### Computed formation energy, mean nearest-neighbour distance and density across crystals of space group R-3m

The table lists the formation energy, mean nearest-neighbour distance and density of 11 crystals of space group R-3m, calculated with PBEsol in VASP. No calculation is involved in the mean atomic mass, which is determined by the formula.

```
crystal     formation energy (eV/atom)  mean nearest-neighbour distance (Å)  density (g/cm³)  mean atomic mass (u)
Hf2V3N5                         -1.442                                2.115            10.01                 57.98
ZnNiO2                          -0.991                                2.095             6.96                 39.02
CoNi2IrSi8                      -0.522                                2.319             6.12                 49.43
Ta2AlB6                         -0.497                                1.952             9.45                 50.42
Mg2HfB6                         -0.388                                2.004             5.61                 32.44
Y2Zn17                          -0.259                                2.579             7.41                 67.86
CuAgI2                          -0.186                                2.857             7.27                106.30
BaNa6As                         -0.086                                3.179             2.14                 43.77
Ag4Pt                           -0.020                                2.816            12.90                125.31
HfCdBi2                          0.002                                3.181            10.92                177.22
Co3Pd2                           0.101                                2.518            10.52                 77.93
```

The mean nearest-neighbour distance ranges from 1.952 Å for Ta2AlB6 to 3.181 Å for HfCdBi2. As a rule, though with exceptions, the crystals with a larger mean nearest-neighbour distance also have a higher formation energy. Hf2V3N5 and Ta2AlB6 run against this tendency: Hf2V3N5 has the larger mean nearest-neighbour distance (2.115 Å against 1.952 Å), yet its formation energy is lower (-1.442 eV/atom against -0.497 eV/atom).